Calculated shear modulus, transverse speed of sound and lattice parameter a of crystals of space group Im-3m

The table lists the shear modulus, transverse speed of sound and lattice parameter a of 11 crystals of space group Im-3m. All values were calculated with PBEsol in the unnamed plane-wave code.

| crystal | shear modulus (GPa) | transverse speed of sound (km/s) | a (Å) |
|---|---|---|---|
| Th4As3P | 48 | 2.11 | 7.160 |
| Th4AsP3 | 50 | 2.21 | 7.065 |
| Y3ScCu4 | 37 | 2.47 | 6.748 |
| HfV3Co4 | 65 | 2.64 | 5.860 |
| YSc3Cu4 | 41 | 2.69 | 6.532 |
| Al3Ni4Ge | 66 | 3.11 | 5.733 |
| V3Mo5 | 96 | 3.23 | 6.123 |
| Al4CoNi3 | 74 | 3.48 | 5.710 |
| Al4RhRu3 | 114 | 3.76 | 5.948 |
| Ba4Zr3HfO12 | 100 | 3.83 | 8.350 |
| Al4Rh3Ru | 123 | 3.87 | 5.939 |

In most cases, a higher transverse speed of sound goes with a higher shear modulus. A counterexample is found in Y3ScCu4 and Th4As3P. With 2.47 km/s against 2.11 km/s, Y3ScCu4 has the higher transverse speed of sound. With 37 GPa against 48 GPa, its shear modulus is still lower than that of Th4As3P. YSc3Cu4 likewise breaks the pattern relative to Th4AsP3. It has the higher transverse speed of sound of the two, 2.69 km/s compared with 2.21 km/s. Its shear modulus is nonetheless lower, 41 GPa compared with 50 GPa. The shear modulus ranges from 37 GPa for Y3ScCu4 to 123 GPa for Al4Rh3Ru.